Here we summarize HSE06 calculations in VASP of the maximum gap near the Fermi level and maximum atomic spin moment for 6 sulfur-doped crystals that contain chlorine. The structures used here come from an earlier relaxation with PBE.

\begin{tabular}{lrrrr}
\hline
crystal & crystal structure & defect & max. gap near the Fermi level (eV) & max. spin moment of an atom (μB) \\
\hline
Cs2Rb2PCl & R-3m & S-doped, cell of 24 atoms & 0.3 & 0.14 \\
Pb2BrClF2 & P4mm & S-doped, cell of 24 atoms & 1.9 & 0.53 \\
CsCl & rock salt & S-doped, cell of 32 atoms & 2.8 & 0.51 \\
LaCl3 & P6\_3/m & S-doped, cell of 24 atoms & 2.8 & 0.51 \\
Li3BrCl2 & P3m1 & S-doped, cell of 48 atoms & 4.6 & 0.51 \\
NaLiCl2O8 & Amm2 & S-doped, cell of 24 atoms & 6.4 & 0.25 \\
\hline
\end{tabular}

In this table there is no clear relation between the maximum atomic spin moment and the maximum gap near the Fermi level. The maximum atomic spin moment spans from 0.14 μB for S-doped Cs2Rb2PCl to 0.53 μB for S-doped Pb2BrClF2.